For 11 crystals of space group I-4, the band gap, density and volume per atom were computed with PBEsol in Quantum ESPRESSO. The table shows them. For completeness: the mean atomic mass is derived from the formula alone. Measured band gaps are usually larger than those calculated with PBEsol. Whether each of these crystals can actually be made is not something these calculations show. Some are known only on paper.

| crystal | band gap (eV) | density (g/cm³) | mean atomic mass (u) | volume per atom (Å³) |
|---|---|---|---|---|
| In2HgTe4 | 0.454 | 6.51 | 134.38 | 34.3 |
| MgZnSi2As4 | 1.072 | 4.13 | 55.69 | 22.4 |
| RbLaAu4O8 | 1.476 | 9.40 | 81.45 | 14.4 |
| Zn2SiGeP4 | 1.040 | 3.85 | 44.42 | 19.2 |
| Pb9C | 0.000 | 10.34 | 187.68 | 30.1 |
| Ca2TiGeAs4 | 0.000 | 4.26 | 62.54 | 24.4 |
| Cd4SiSnO8 | 0.963 | 5.93 | 51.74 | 14.5 |
| SiGe5Sn2 | 0.000 | 5.22 | 78.58 | 25.0 |
| ZnCdSi2As4 | 0.803 | 4.91 | 66.71 | 22.6 |
| GaCu2BS4 | 1.804 | 4.39 | 41.98 | 15.9 |
| GaCd2AgO4 | 0.000 | 6.55 | 58.30 | 14.8 |

As a tendency, a higher density goes with a higher mean atomic mass. Cd4SiSnO8 and Ca2TiGeAs4 go against this. The density of Cd4SiSnO8 is higher (5.93 g/cm³ against 4.26 g/cm³), but its mean atomic mass is lower (51.74 u against 62.54 u). Although its atoms are heavier, Ca2TiGeAs4 is less dense than Cd4SiSnO8, because its volume per atom is larger: 24.4 Å³ against 14.5 Å³. Density is mean atomic mass over volume per atom, so the extra room outweighs the extra mass. Likewise, the density of GaCd2AgO4 is higher than that of SiGe5Sn2 (6.55 g/cm³ and 5.22 g/cm³), yet its mean atomic mass is lower, with 58.30 u for GaCd2AgO4 and 78.58 u for SiGe5Sn2. SiGe5Sn2 is less dense than GaCd2AgO4 because its volume per atom is larger, 25.0 Å³ against 14.8 Å³. This holds although its atoms are heavier, as density is mean atomic mass over volume per atom. For In2HgTe4 and GaCd2AgO4, the density hardly differs (6.51 g/cm³, 6.55 g/cm³), while the mean atomic mass does (134.38 u, 58.30 u).